**Crystals that contain magnesium: calculated elastic constant C11 and mean nearest-neighbour distance**

For 14 crystals that contain magnesium, the table gives the elastic constant C11 and mean nearest-neighbour distance. These values come from calculations with PBE, carried out in the unnamed code.

```
crystal     structure  C11 (GPa)  mean nearest-neighbour distance (Å)
Ca3Mg2         P4/mbm       33.4                                 3.34
RbMg2AsSe       I-4m2       46.7                                 2.70
Ca2MgGe2Pb      P-4m2       49.8                                 3.01
MgTe         wurtzite       51.2                                 2.82
Mg3ZnIn2        P-62m       57.3                                 3.02
Li2MgSn        P4/mmm       74.4                                 2.94
MgCd2Se2S       I-4m2       74.6                                 2.59
Mg2Cd4TeS5       P3m1       77.0                                 2.54
Li2MgZnAg4       R-3m       98.7                                 2.73
LiMgP           P-62m      122.6                                 2.56
MgTiGeSnO6         R3      230.6                                 2.00
Mg2ZrSiO6          R3      325.7                                 1.89
Mg2SiSnO6          R3      330.3                                 1.90
MgNi3O4         Pm-3n      358.1                                 1.94
```

There is an inverse tendency here: a larger mean nearest-neighbour distance usually comes with a lower elastic constant C11. Mg3ZnIn2 does not fit this tendency: its mean nearest-neighbour distance is larger than that of RbMg2AsSe (3.02 Å against 2.70 Å), yet its elastic constant C11 is higher (57.3 GPa against 46.7 GPa). No crystal in the table exceeds MgNi3O4 in elastic constant C11, which reaches 358.1 GPa there, and none falls below Ca3Mg2, at 33.4 GPa. If we separate out the 4 crystals that contain oxygen, their mean elastic constant C11 is 311.2 GPa, against 68.6 GPa for the rest.